Crystals of space group P4/m that contain oxygen: band gap, effective electron mass, density and lattice parameter a

What follows is a table of band gap, effective electron mass, density and lattice parameter a for 7 crystals of space group P4/m that contain oxygen, computed with r2SCAN in the unnamed code.

```json
[
  {"crystal": "Sr4Zr2HfTiO12", "band gap (eV)": 3.191, "electron mass (mₑ)": 0.81, "density (g/cm³)": 5.91, "a (Å)": 5.6976},
  {"crystal": "MoTe3O12", "band gap (eV)": 1.498, "electron mass (mₑ)": 0.73, "density (g/cm³)": 5.44, "a (Å)": 5.2103},
  {"crystal": "Li2TiWO6", "band gap (eV)": 1.949, "electron mass (mₑ)": 0.52, "density (g/cm³)": 5.37, "a (Å)": 5.2613},
  {"crystal": "Li2TaNbO6", "band gap (eV)": 2.509, "electron mass (mₑ)": 0.48, "density (g/cm³)": 5.63, "a (Å)": 5.3776},
  {"crystal": "Li2WSnO6", "band gap (eV)": 2.856, "electron mass (mₑ)": 0.44, "density (g/cm³)": 6.09, "a (Å)": 5.3762},
  {"crystal": "Li2NbSbO6", "band gap (eV)": 2.283, "electron mass (mₑ)": 0.38, "density (g/cm³)": 4.81, "a (Å)": 5.3581},
  {"crystal": "Li2BiSbO6", "band gap (eV)": 0.557, "electron mass (mₑ)": 0.31, "density (g/cm³)": 6.13, "a (Å)": 5.4599}
]
```

Mostly, the crystals with a larger lattice parameter a also show a higher density. An exception shows up with Li2NbSbO6, whose lattice parameter a of 5.3581 Å is larger than that of MoTe3O12 (5.2103 Å). Its density, 4.81 g/cm³, is nonetheless lower than the 5.44 g/cm³ of MoTe3O12. The lattice parameter a of Li2WSnO6 (5.3762 Å) is close to that of Li2NbSbO6 (5.3581 Å). Their density, however, is 6.09 g/cm³ and 4.81 g/cm³ respectively.